Computed values of volume per atom and Young's modulus for crystals that contain nitrogen

Listed below are the volume per atom and Young's modulus of 9 crystals that contain nitrogen. None of the values is taken from experiment: each was calculated with PET-OMat-S, with UPET used for the runs.

| crystal | structure | volume per atom (Å³) | Young's modulus (GPa) |
|---|---|---|---|
| VMoN2 | Imm2 | 9.404 | 523 |
| ZrTi2N3 | Immm | 10.550 | 345 |
| NbN | NiAs type | 10.931 | 448 |
| Sc3GaIn2N6 | Pm | 11.796 | 201 |
| Hf4C3N | Pm-3m | 12.305 | 441 |
| AlGaIn2N4 | P3m1 | 13.577 | 187 |
| Hf4CN2 | Cmme | 13.581 | 320 |
| CaCN2 | R-3m | 14.913 | 61 |
| Ga2PN | P-4m2 | 15.962 | 174 |

At one end of the range lies Ga2PN, whose volume per atom of 15.962 Å³ is the largest in the table. At the other end lies VMoN2, with 9.404 Å³. A tendency can be seen in the table: where the volume per atom is larger, the Young's modulus is usually lower.

If NbN is compared with ZrTi2N3, the tendency is seen to be reversed. The volume per atom of NbN (10.931 Å³) is larger than that of ZrTi2N3 (10.550 Å³), whereas its Young's modulus (448 GPa) is higher than that of ZrTi2N3 (345 GPa). Averaged over the 3 crystals that contain gallium, the volume per atom comes to 13.778 Å³, against 11.947 Å³ for the crystals that do not.